The table below lists the elastic constant C12 and elastic constant C33 of 11 crystals of space group P3m1, calculated with LDA in SIESTA. No calculation was needed for the mean atomic mass, which is given by the formula.

<table>
<tr><th>crystal</th><th>C12 (GPa)</th><th>mean atomic mass (u)</th><th>C33 (GPa)</th></tr>
<tr><td>MgZnSe2</td><td>48</td><td>62</td><td>100</td></tr>
<tr><td>ZrSeS</td><td>29</td><td>67</td><td>55</td></tr>
<tr><td>ZnHgTeSe</td><td>45</td><td>118</td><td>100</td></tr>
<tr><td>Re2SeS3</td><td>18</td><td>91</td><td>78</td></tr>
<tr><td>MgPbS2</td><td>34</td><td>74</td><td>79</td></tr>
<tr><td>LiGaS2</td><td>43</td><td>35</td><td>72</td></tr>
<tr><td>Al2PN</td><td>77</td><td>25</td><td>254</td></tr>
<tr><td>Cd2HgSeS2</td><td>55</td><td>95</td><td>97</td></tr>
<tr><td>LiInS2</td><td>39</td><td>46</td><td>60</td></tr>
<tr><td>ZnPbS2</td><td>35</td><td>84</td><td>81</td></tr>
<tr><td>LiAlS2</td><td>44</td><td>25</td><td>68</td></tr>
</table>

As a rule, the elastic constant C12 tends to be higher where the elastic constant C33 is higher. Compare Re2SeS3 and LiInS2: Re2SeS3 has a higher elastic constant C33, 78 GPa against 60 GPa, and still its elastic constant C12 of 18 GPa is lower than the 39 GPa of LiInS2. For the 8 entries that contain sulfur, the elastic constant C12 averages 37 GPa. The remaining entries average 57 GPa.